Computed bulk modulus and mean nearest-neighbour distance across crystals of four elements

Below are the bulk modulus and mean nearest-neighbour distance for 9 crystals of four elements, calculated with PBE as implemented in VASP.

| crystal | structure | bulk modulus (GPa) | mean nearest-neighbour distance (Å) |
|---|---|---|---|
| ZnCd3Te3Se | R3m | 39.41 | 2.718 |
| Zn3HgTe2Se2 | P3m1 | 44.62 | 2.597 |
| MgCdSeS | P3m1 | 48.97 | 2.553 |
| MgZn2Cd2S5 | R3m | 58.76 | 2.434 |
| AlGaBiN | Pmm2 | 66.10 | 2.187 |
| Ru2Sb2TeS | P2_1 | 117.25 | 2.510 |
| NaLaZr2O6 | P4/mmm | 157.06 | 2.228 |
| ScAl2GaO6 | R3 | 197.93 | 1.917 |
| Al2B3PN4 | Imm2 | 227.46 | 1.760 |

- On the whole, a larger mean nearest-neighbour distance goes along with a lower bulk modulus in this set.
- The trend breaks for Ru2Sb2TeS relative to MgZn2Cd2S5, where a larger mean nearest-neighbour distance (2.510 Å rather than 2.434 Å) comes with a bulk modulus that is higher, namely 117.25 GPa rather than 58.76 GPa.
- Averaged over the 3 entries that contain selenium, the bulk modulus is 44.33 GPa, while the remaining crystals average 137.43 GPa.